## Crystals that contain gallium: mean nearest-neighbour distance, lattice thermal conductivity at 300 K and minimum optical phonon frequency

Each of the 11 crystals that contain gallium in the table was calculated with r2SCAN in VASP 6.6.1, and the columns give the mean nearest-neighbour distance, lattice thermal conductivity at 300 K and minimum optical phonon frequency that came out.

```
crystal             mean nearest-neighbour distance (Å)  lattice thermal conductivity at 300 K (W/(m K))  min. optical phonon at Γ (cm⁻¹)
Ga3InSb4 (P-43m)                                 2.6892                                               19                            33.52
GaAlSb2 (R3m)                                    2.6635                                               41                            46.36
Al3Ga2As3P2 (R3m)                                2.4005                                               38                            53.93
Al5GaAs6 (P-4m2)                                 2.4566                                               50                            56.47
GaSiP (R3m)                                      2.3250                                               58                            74.18
Ga4SbP3 (P-43m)                                  2.4163                                               35                            87.20
Al5GaP6 (P-4m2)                                  2.3676                                               52                            89.22
GaAlAs2 (P-4m2)                                  2.4554                                               44                            89.75
GaAlAs2 (I-42d)                                  2.4555                                               40                            90.29
GaAsS4 (I-4)                                     2.1984                                                5                            92.05
Al2Ga3InN6 (P-4m2)                               1.9430                                               76                            96.93
```

The mean nearest-neighbour distance and the minimum optical phonon frequency broadly run against each other here. Where the mean nearest-neighbour distance is larger, the minimum optical phonon frequency is mostly lower. Compare GaAlAs2 (I-42d) with GaSiP. Although GaAlAs2 (I-42d) has a larger mean nearest-neighbour distance (2.4555 Å versus 2.3250 Å), its minimum optical phonon frequency is higher (90.29 cm⁻¹ versus 74.18 cm⁻¹).

Likewise, GaAlAs2 (P-4m2) has a larger mean nearest-neighbour distance than Al3Ga2As3P2 (2.4554 Å and 2.4005 Å), whereas its minimum optical phonon frequency, 89.75 cm⁻¹, is higher than the 53.93 cm⁻¹ of Al3Ga2As3P2. A similar mean nearest-neighbour distance does not mean a similar minimum optical phonon frequency. Al5GaAs6 and GaAlAs2 (P-4m2) have 2.4566 Å and 2.4554 Å for the mean nearest-neighbour distance, but 56.47 cm⁻¹ and 89.75 cm⁻¹ for the minimum optical phonon frequency. The highest minimum optical phonon frequency belongs to Al2Ga3InN6 (96.93 cm⁻¹), the lowest minimum optical phonon frequency to Ga3InSb4 (33.52 cm⁻¹). The mean minimum optical phonon frequency is 55.69 cm⁻¹ among the 3 crystals that contain antimony and 80.35 cm⁻¹ among the rest.